Fermi velocity and density of states near the Fermi level of crystals of space group P4/mmm

Using VASP 6.6.1 at the LDA level, we obtained the Fermi velocity and density of states near the Fermi level of 10 crystals of space group P4/mmm, as listed below. Only the mean atomic mass is derived from the formula, not from the calculations.

```
crystal  mean Fermi velocity (×10⁵ m/s)  mean atomic mass (u)  DOS within 0.2 eV of the Fermi level (states/eV per atom)
HfZn2Ga                           7.229                 94.74                                                        0.3
ZrVN2                             4.599                 42.55                                                        0.7
CoW                               5.172                121.39                                                        0.6
NiRu                              4.022                 79.88                                                        1.3
AgPt                              5.510                151.48                                                        0.7
AuPt                              5.186                196.03                                                        0.8
MgTi                              2.794                 36.09                                                        1.5
WBrO2                             5.950                 73.94                                                        0.4
TiNiSi2                           4.380                 40.68                                                        0.5
CdAg                             14.660                110.14                                                        0.2
```

Of all entries, MgTi has the highest density of states near the Fermi level (1.5 states/eV per atom) and CdAg the lowest (0.2 states/eV per atom). There is a clear tendency for the density of states near the Fermi level to be lower in crystals whose Fermi velocity is higher. Exceptions do occur. AuPt has a higher Fermi velocity than TiNiSi2 (5.186 ×10⁵ m/s against 4.380 ×10⁵ m/s), yet its density of states near the Fermi level is higher (0.8 states/eV per atom against 0.5 states/eV per atom).